Crystals that contain ruthenium: shear modulus and density

Recorded below are the shear modulus and density of 9 crystals that contain ruthenium. Every value was calculated with MACE-MPA-0 using MACE.

\begin{tabular}{lrrr}
\hline
crystal & structure & shear modulus (GPa) & density (g/cm³) \\
\hline
NiPtRuSi6 & Imm2 & 23 & 6.4 \\
Co2PtRuSi8 & P2/m & 33 & 6.2 \\
LiLaRu2O6 & Imm2 & 44 & 6.3 \\
Ba2RuBiO6 & Fm-3m & 48 & 7.1 \\
Ba2RuSnO6 & C2/m & 56 & 6.7 \\
Cr2AuRuO4 & C2/m & 58 & 7.9 \\
NbIrRu2O8 & Imm2 & 62 & 7.5 \\
Co5Ru3Si8 & Cm & 94 & 6.8 \\
Ni3Ru4 & I4/mmm & 126 & 10.7 \\
\hline
\end{tabular}

Of the crystals in the table, Ni3Ru4 has the highest density, at 10.7 g/cm³, and Co2PtRuSi8 the lowest, at 6.2 g/cm³. The density and the shear modulus broadly go together: crystals whose density is higher mostly have a higher shear modulus.

A departure from this is found for Cr2AuRuO4 and Co5Ru3Si8. Although the density of Cr2AuRuO4 is higher (7.9 g/cm³ versus 6.8 g/cm³), its shear modulus is lower (58 GPa versus 94 GPa). Averaged over the 3 crystals that contain silicon, the density is 6.5 g/cm³, against 7.7 g/cm³ for the others.